## Calculated effective electron mass and effective hole mass for crystals that contain indium

This entry covers 12 crystals that contain indium. Their effective electron mass and effective hole mass come from PBE+D3 calculations run in GPAW 26.7.0. Each crystal structure had first been relaxed with PBEsol, and these calculations build on that.

```json
[
  {"crystal": "NaInS2 (Pna2_1)", "electron mass (mₑ)": 0.298, "hole mass (mₑ)": 0.764},
  {"crystal": "AlGaIn2O6 (P-6m2)", "electron mass (mₑ)": 0.238, "hole mass (mₑ)": 1.802},
  {"crystal": "Ga5InAs2P4 (P1)", "electron mass (mₑ)": 0.112, "hole mass (mₑ)": 0.212},
  {"crystal": "AlGaIn2S6 (P-6m2)", "electron mass (mₑ)": 0.090, "hole mass (mₑ)": 0.892},
  {"crystal": "Ga2In2AsP3 (Pm)", "electron mass (mₑ)": 0.068, "hole mass (mₑ)": 0.155},
  {"crystal": "GaIn2AsP2 (Cc)", "electron mass (mₑ)": 0.053, "hole mass (mₑ)": 0.146},
  {"crystal": "AlGaIn2As3P (Cm)", "electron mass (mₑ)": 0.047, "hole mass (mₑ)": 0.109},
  {"crystal": "GaIn5As2P4 (P1)", "electron mass (mₑ)": 0.043, "hole mass (mₑ)": 0.114},
  {"crystal": "AlGa3InAs5 (C2)", "electron mass (mₑ)": 0.038, "hole mass (mₑ)": 0.093},
  {"crystal": "In4AsP3 (P3m1)", "electron mass (mₑ)": 0.037, "hole mass (mₑ)": 0.103},
  {"crystal": "In3AsP2 (Cmc2_1)", "electron mass (mₑ)": 0.034, "hole mass (mₑ)": 0.096},
  {"crystal": "In4AsP3 (Cm)", "electron mass (mₑ)": 0.033, "hole mass (mₑ)": 0.082}
]
```

The largest effective electron mass belongs to NaInS2, and the smallest to In4AsP3 (Cm). As a rule, the effective electron mass and the effective hole mass go up together here, though not in every case. It does not hold for NaInS2 and AlGaIn2O6. Here the crystal with the larger effective electron mass, NaInS2 (0.298 mₑ against 0.238 mₑ), is also the one whose effective hole mass is smaller (0.764 mₑ against 1.802 mₑ). Splitting the table helps here: 9 crystals contain arsenic, with a mean effective electron mass of 0.052 mₑ, against 0.209 mₑ for the others.